# Crystals of space group R3m: maximum zone-centre phonon frequency without LO shift, minimum direct gap and density

The table below lists the maximum zone-centre phonon frequency without LO shift, minimum direct gap and density of 19 crystals of space group R3m, calculated with PBEsol in the unnamed code. The mean atomic mass is included for comparison. It follows from the formula and was not calculated.

| crystal | max. phonon at Γ, no LO shift (cm⁻¹) | mean atomic mass (u) | minimum direct gap (eV) | density (g/cm³) |
|---|---|---|---|---|
| Pb2TeSe | 152.11 | 155 | 1.073 | 6.474 |
| Tl3SbSe3 | 196.39 | 139 | 0.830 | 7.943 |
| Cd2Pb2TeS3 | 275.92 | 108 | 0.707 | 5.641 |
| Lu2O3 | 594.87 | 80 | 2.603 | 9.451 |
| MgInAsSe | 279.65 | 73 | 0.529 | 4.436 |
| ZnSe | 239.41 | 72 | 1.256 | 5.361 |
| Al5Ga2Sb2As5 | 369.46 | 64 | 0.383 | 4.338 |
| Zn4CdSe2S3 | 335.30 | 63 | 1.258 | 4.850 |
| Ga4In3P7 | 376.38 | 60 | 0.757 | 4.461 |
| GaAl3As4 | 376.27 | 56 | 1.167 | 4.100 |
| AlGa3As2P2 | 433.40 | 56 | 1.083 | 4.341 |
| In2O3 | 593.10 | 56 | 0.921 | 6.872 |
| Al3In2As2P3 | 438.82 | 55 | 0.991 | 3.942 |
| Al5B2Sb2As5 | 597.25 | 55 | 0.805 | 4.287 |
| Si2Ge3 | 465.39 | 55 | 0.691 | 4.221 |
| K4CdAsP | 333.96 | 54 | 0.841 | 2.453 |
| ZnAlPSe | 434.24 | 51 | 1.983 | 3.949 |
| ScZnInO4 | 621.61 | 41 | 1.826 | 5.471 |
| Al4GaP5 | 470.18 | 33 | 2.097 | 2.707 |

The density is highest for Lu2O3 and lowest for K4CdAsP, with values of 9.451 g/cm³ and 2.453 g/cm³. Taken as a whole, the table shows a tendency for the density to be higher in crystals whose mean atomic mass is higher. For GaAl3As4 (mean atomic mass 56 u, density 4.100 g/cm³) and ScZnInO4 (mean atomic mass 41 u, density 5.471 g/cm³), the tendency fails: the higher mean atomic mass belongs to GaAl3As4, yet its density is lower. Even with heavier atoms, GaAl3As4 ends up less dense than ScZnInO4, because its volume per atom of 22.8 Å³ exceeds the 12.5 Å³ of ScZnInO4. Since density is mean atomic mass over volume per atom, the larger volume decides the outcome. MgInAsSe and In2O3 form a further exception. The mean atomic mass of MgInAsSe is higher (73 u versus 56 u), while its density (4.436 g/cm³) is lower than that of In2O3 (6.872 g/cm³). Although its atoms are heavier, MgInAsSe is the less dense of the two because they take up more room, 27.4 Å³ per atom against 13.4 Å³ for In2O3. Density is the mean atomic mass divided by the volume per atom, so the larger volume accounts for the result. Averaged over the 3 crystals that contain oxygen, the density is 7.265 g/cm³, compared with 4.594 g/cm³ for the rest.